## Band gap, density and volume per atom for crystals that contain arsenic

For 7 crystals that contain arsenic, unnamed-code calculations at the HISS level give the band gap, density and volume per atom shown below.

```
crystal    structure  band gap (eV)  density (g/cm³)  volume per atom (Å³)
MoAs         WC type            0.0            9.132                15.535
NbAs          I4_1md            0.0            8.159                17.079
Ga6SbAs4P       P3m1            0.7            5.251                22.947
CaCuAs      P6_3/mmc            0.9            4.931                20.043
CdGeAs2        I-42d            0.9            5.602                24.817
Al6SbAs4P       P3m1            1.5            3.659                23.234
Al3InAs4        Pmm2            2.2            4.316                23.828
```

Crystals with a larger band gap mostly have a larger volume per atom as well. Against this tendency, the band gap of Al6SbAs4P exceeds that of CdGeAs2 (1.5 eV against 0.9 eV), while its volume per atom is smaller: 23.234 Å³ against 24.817 Å³. Volume per atom ranges from 15.535 Å³ for MoAs to 24.817 Å³ for CdGeAs2.